I used the unnamed code with PBE to calculate the effective electron mass, effective hole mass, shear modulus and transverse speed of sound of 11 crystals of three elements, and the table lists the results.

```
crystal          electron mass (mₑ)  hole mass (mₑ)  shear modulus (GPa)  transverse speed of sound (km/s)
Si7SnC8 (Pm)                   0.36            0.67               162.57                             6.520
Mg4Zn3O7 (C2/m)                0.27            1.46                88.57                             4.261
Ga6PN5 (P31m)                  0.14            0.37                88.01                             3.994
YGaO3 (R3c)                    0.44            2.79                63.21                             3.287
Ti3Si3N8 (P-6)                 1.22            1.77                58.07                             4.213
Ga6P5N (P31m)                  0.11            0.24                54.94                             3.587
MgZnO2 (P-4m2)                 0.26            0.84                43.83                             3.258
Al3As2P (P3m1)                 0.33            0.27                42.14                             3.625
Mg4TeSe3 (R3m)                 0.19            0.51                15.05                             2.123
Ag3SI (R3)                     0.16            1.26                 9.87                             1.218
RbGaF4 (I-4m2)                 0.64            4.92                 6.27                             1.372
```

The transverse speed of sound is highest for Si7SnC8 and lowest for Ag3SI, with values of 6.520 km/s and 1.218 km/s. A higher shear modulus usually goes together with a higher transverse speed of sound in this table. Compared with Al3As2P, YGaO3 has a higher shear modulus, 63.21 GPa against 42.14 GPa. Its transverse speed of sound, however, is lower: 3.287 km/s for YGaO3 and 3.625 km/s for Al3As2P.